Formation energy, density and mean nearest-neighbour distance of crystals that contain silicon, computed values

Listed here are 11 crystals that contain silicon together with their formation energy, density and mean nearest-neighbour distance, which were computed with PET-OMAD-S using UPET. The mean atomic mass listed in the table is not a result of the calculations but follows directly from the chemical formula.

| crystal | formation energy (eV/atom) | density (g/cm³) | mean atomic mass (u) | mean nearest-neighbour distance (Å) |
|---|---|---|---|---|
| SiGe2C (Cm) | 0.454 | 4.444 | 46.34 | 2.03 |
| Si2Sn (P6/mmm) | 0.321 | 4.977 | 58.29 | 2.63 |
| Si9GeSnC (Cm) | 0.194 | 3.269 | 38.01 | 2.23 |
| Si2C (C2/m) | 0.188 | 2.878 | 22.73 | 1.80 |
| Si2Ge3Pb (I-4m2) | 0.155 | 5.491 | 80.21 | 2.47 |
| Si7Sn3 (R3m) | 0.125 | 3.829 | 55.27 | 2.42 |
| Hf2SiGeTe8 (Pmmm) | -0.187 | 6.775 | 123.21 | 2.77 |
| WMoSi2Ge2 (P4mm) | -0.310 | 9.457 | 80.20 | 2.62 |
| TaReSi4 (C2/m) | -0.461 | 9.790 | 79.92 | 2.62 |
| NbW2Si6 (Fmmm) | -0.485 | 8.469 | 69.90 | 2.62 |
| La2Al2Au6SiSn (C2/m) | -0.587 | 11.526 | 138.37 | 2.74 |

Of all the crystals in the table, SiGe2C shows the highest formation energy (0.454 eV/atom) and La2Al2Au6SiSn the lowest (-0.587 eV/atom). In general, a higher density goes along with a lower formation energy in this set. SiGe2C and Si2C go against this: SiGe2C has the higher density of the two (4.444 g/cm³ against 2.878 g/cm³), yet its formation energy is higher (0.454 eV/atom against 0.188 eV/atom). Averaged over the 3 entries that contain carbon, the formation energy is 0.279 eV/atom, compared with -0.179 eV/atom for the rest.

Whether every crystal listed here can be made is not something these calculations reveal, and some are known only as computed structures.